Crystals that contain manganese: net spin moment per atom and minimum optical phonon frequency

We report here the net spin moment per atom and minimum optical phonon frequency of 8 crystals that contain manganese, as calculated at the PBE level in Quantum ESPRESSO 7.5.

| crystal | structure | net moment per atom (μB) | min. optical phonon at Γ (cm⁻¹) |
|---|---|---|---|
| MnCdS2 | P-3m1 | 1.250 | 61.87 |
| MnCrSe2 | P-3m1 | 1.897 | 137.76 |
| Mn3ZnN | Pm-3m | 0.849 | 159.35 |
| MnCdSe2 | R3m | 1.250 | 40.14 |
| MnPdSb | half-Heusler | 1.364 | 150.41 |
| MnCdS2 | Pmn2_1 | 1.250 | 46.13 |
| Mn3Zn2Al | P4/mmm | 1.399 | 110.14 |
| MgMnSeS | Pmm2 | 1.250 | 82.54 |

Within this set, the minimum optical phonon frequency does not vary with the net spin moment per atom in any systematic way. Values of the net spin moment per atom range from 0.849 μB for Mn3ZnN to 1.897 μB for MnCrSe2. The mean net spin moment per atom is 1.466 μB for the 3 crystals that contain selenium and 1.222 μB for those that do not.